### Calculated formation energy, mean nearest-neighbour distance and density of crystals that contain arsenic

This table gives calculated values, not measured ones: the formation energy, mean nearest-neighbour distance and density of 17 crystals that contain arsenic, obtained with PET-OMat-S in UPET 0.3.1. We take the mean atomic mass from the formula, not from the calculations.

```
crystal,mean atomic mass (u),formation energy (eV/atom),mean nearest-neighbour distance (Å),density (g/cm³)
Ce2AsN (P3m1),92.3,-0.97,2.4654,5.838
BaLiAs (P-6m2),73.1,-0.94,2.9183,4.391
Rh4AsP (R-3m),86.3,-0.60,2.4068,9.568
Na4PdPtAs4 (C2/m),69.3,-0.42,2.7444,5.014
Al4SbAs2P (Cm),51.3,-0.40,2.4581,3.497
Al8BiAs7 (Pmm2),59.3,-0.38,2.4967,4.001
Mo3As2P (P-62c),78.1,-0.35,2.5187,8.265
Cr2AsP (Pmn2_1),52.5,-0.34,2.3431,6.527
Y2In3BAs6 (Cm),81.9,-0.33,2.5122,5.073
Al3In3SbAs3P2 (P31m),69.5,-0.31,2.5204,4.377
AlIn3As2P2 (Cm),72.9,-0.30,2.5059,4.587
Ga3In2As3P2 (Imm2),72.6,-0.29,2.4873,4.854
CuAsS (Pnma),56.8,-0.18,2.2933,4.787
Al3In3Sb4As2 (Cm),88.5,-0.15,2.6630,4.763
GaAs (rock salt),72.3,0.00,2.6939,6.143
Cu2As (P4/nmm),67.3,0.02,2.4845,7.811
Al4Sb3As (Cmmm),68.5,0.19,2.9215,5.306
```

The formation energy ranges from −0.97 eV/atom for Ce2AsN to 0.19 eV/atom for Al4Sb3As. Sorting by formation energy leaves the mean atomic mass without a recognizable pattern.